**Calculated maximum shift of a host atom and outward shift of the neighbours of point defects in crystals that contain germanium**

Calculations with LAMMPS at the Tersoff level furnish the maximum shift of a host atom and outward shift of the neighbours of the 15 point defects in crystals that contain germanium collected in the following table.

```
crystal  crystal structure                                                                                       defect  max. shift of a host atom (Å)  mean outward shift of neighbours (Å)
Si3Ge4                 R3m                                            Ge-on-Si antisite (site 6 of 6), cell of 42 atoms                          0.034                                  0.03
SiGe4                 C2/m                                            Si-on-Ge antisite (site 2 of 4), cell of 30 atoms                          0.034                                 −0.03
Si5Ge                 Imm2                                                          Si-on-Ge antisite, cell of 30 atoms                          0.036                                 −0.03
Si11Ge                  Cm                                           Ge-on-Si antisite (site 7 of 11), cell of 36 atoms                          0.036                                  0.03
Si3Ge5                P3m1                                            Ge-on-Si antisite (site 3 of 3), cell of 32 atoms                          0.037                                  0.03
Si5Ge9                 R3m                                            Si-on-Ge antisite (site 7 of 9), cell of 42 atoms                          0.038                                 −0.04
SiGe                    Pm                                            Si-on-Ge antisite (site 3 of 4), cell of 32 atoms                          0.040                                 −0.03
SiGe3                 P3m1                                                   Ge vacancy (site 3 of 6), cell of 31 atoms                          0.107                                  0.08
Si4Ge3                  Cm                                                   Si vacancy (site 2 of 8), cell of 27 atoms                          0.151                                  0.14
SiGe2                 P3m1                                                   Si vacancy (site 2 of 4), cell of 35 atoms                          0.160                                  0.15
Si7Ge                I-42m                                                   Si vacancy (site 1 of 3), cell of 31 atoms                          0.182                                  0.18
Si5Ge3                Amm2                                                   Ge vacancy (site 1 of 2), cell of 31 atoms                          0.182                                  0.16
Si4Ge                  R3m                                                   Si vacancy (site 3 of 8), cell of 29 atoms                          0.245                                  0.15
Si2Ge                 C2/m  Si vacancy (next to 2 Ge and 2 Si), −3% biaxial strain in the (001) plane, cell of 35 atoms                          0.585                                 −0.17
Si13Ge                 R3m                                                  Si vacancy (site 6 of 13), cell of 41 atoms                          1.154                                 −0.46
```

No crystal in the table exceeds the Si vacancy in Si7Ge in outward shift of the neighbours (0.18 Å), and none falls below the Si vacancy in Si13Ge (−0.46 Å). Knowing the outward shift of the neighbours of a crystal in this set would tell one little about its maximum shift of a host atom.